This brief covers 12 crystals of space group P-6m2 that contain tin. For each, it gives elastic constant C12, elastic constant C13, elastic constant C33 and density. The values come from PET-OMAD-S calculations run in UPET 0.3.1.

```
crystal    C12 (GPa)  C13 (GPa)  C33 (GPa)  density (g/cm³)
Sn2SbBr         29.7       33.2         56              5.9
KSn2AsBr2       24.2       25.4         63              4.7
SiSn            43.3       28.0        119              4.5
Cu2AgSn        106.6       75.0        144              8.5
Sc2CuSnN4      189.0      113.4        155              5.2
PdPtSnBi        99.5       88.5        181             12.4
Ti6ZnSn         80.2       70.8        205              5.9
Ge2SnC          59.2       36.4        210              6.0
Zr4AlSn         96.0       44.9        214              6.8
Pt2SnBi        102.8       85.7        230             14.0
CdPt2Sn        120.0       94.3        252             13.0
V6GeSn         897.4      103.5        310              7.3
```

The density and the elastic constant C33 tend to rise together. Crystals with a higher density mostly have a higher elastic constant C33. The trend fails for Cu2AgSn and Ti6ZnSn. By density, Cu2AgSn is ahead: 8.5 g/cm³ against 5.9 g/cm³. By elastic constant C33, the result is lower for Cu2AgSn: 144 GPa against 205 GPa. PdPtSnBi and Zr4AlSn form another exception. PdPtSnBi has the higher density, at 12.4 g/cm³ against 6.8 g/cm³. Yet its elastic constant C33 is lower, at 181 GPa against 214 GPa. The highest density belongs to Pt2SnBi, at 14.0 g/cm³. The lowest belongs to SiSn, at 4.5 g/cm³.